Below are 12 crystals of space group P-6m2 with their minimum optical phonon frequency and volume per atom. The values come from calculations with MACE-MPA-0, run in MACE. The mean atomic mass is fixed by the formula. It is not an output of the calculations.

```
crystal     min. optical phonon at Γ (cm⁻¹)  volume per atom (Å³)  mean atomic mass (u)
Pt4GeSn                               -52.7                 16.57                 161.9
NiPd2RuGe2                             37.3                 14.10                  86.3
Nb2AsP                                151.6                 16.37                  72.9
Ru4SiGe                               -93.3                 13.71                  84.2
CaMg4Zr                                74.2                 25.26                  38.1
Sc5Al3N8                              110.0                 12.20                  26.1
Hf4ZnPbC2                              44.4                 17.15                 126.3
Y4ScInN6                               86.6                 16.35                  50.0
CoW6Mo                                -51.5                 15.65                 157.2
Al2Ni7Ge2                              47.9                 12.48                  55.5
Au2PdSn                                67.6                 21.82                 154.8
In2AgAuO4                              39.1                 15.57                  74.8
```

Where the mean atomic mass is higher, the minimum optical phonon frequency is mostly lower. One exception is Nb2AsP against CaMg4Zr. Nb2AsP has the higher mean atomic mass (72.9 u against 38.1 u), but its minimum optical phonon frequency is higher: 151.6 cm⁻¹ against 74.2 cm⁻¹. Au2PdSn and Ru4SiGe break the tendency too. Au2PdSn has the higher mean atomic mass, 154.8 u against 84.2 u. Yet its minimum optical phonon frequency is higher: 67.6 cm⁻¹ against -93.3 cm⁻¹. Compare CoW6Mo and Au2PdSn. Their mean atomic mass is almost equal (157.2 u and 154.8 u), but their minimum optical phonon frequency is not (-51.5 cm⁻¹ and 67.6 cm⁻¹). At 151.6 cm⁻¹, the minimum optical phonon frequency of Nb2AsP is the highest here. The minimum optical phonon frequency of Ru4SiGe, -93.3 cm⁻¹, is the lowest. The phonon table gives imaginary frequencies with a minus sign. A structure with such a frequency is not stable in this form.